For 6 films with (110) faces, the ionisation energy, minimum direct gap and electron affinity were calculated with RPBE, using VASP, and are collected in the following table. Structural relaxation had been carried out beforehand with PBE.

```json
[
  {"crystal": "InBi(110)", "crystal structure": "zinc blende", "film": "4.8 Å", "ionisation energy (eV)": 4.3, "minimum direct gap (eV)": 1.095, "electron affinity (eV)": 3.5},
  {"crystal": "SiGe(110)", "crystal structure": "zinc blende", "film": "11.9 Å, H-capped", "ionisation energy (eV)": 4.5, "minimum direct gap (eV)": 1.099, "electron affinity (eV)": 3.4},
  {"crystal": "InN(110)", "crystal structure": "zinc blende", "film": "10.7 Å", "ionisation energy (eV)": 5.0, "minimum direct gap (eV)": 0.452, "electron affinity (eV)": 4.6},
  {"crystal": "CdTe(110)", "crystal structure": "zinc blende", "film": "4.7 Å", "ionisation energy (eV)": 5.3, "minimum direct gap (eV)": 2.007, "electron affinity (eV)": 3.3},
  {"crystal": "AgCl(110)", "crystal structure": "rock salt", "film": "11.9 Å", "ionisation energy (eV)": 5.6, "minimum direct gap (eV)": 1.224, "electron affinity (eV)": 4.4},
  {"crystal": "BeSiN2(110)", "crystal structure": "I-42d", "film": "7.2 Å", "ionisation energy (eV)": 5.9, "minimum direct gap (eV)": 2.554, "electron affinity (eV)": 3.6}
]
```

Where the ionisation energy is higher, the minimum direct gap is mostly larger too. This does not hold for InN(110) and InBi(110). The ionisation energy of InN(110) is higher (5.0 eV against 4.3 eV), but its minimum direct gap is smaller, at 0.452 eV against 1.095 eV. The minimum direct gap is largest for BeSiN2(110) (2.554 eV) and smallest for InN(110) (0.452 eV).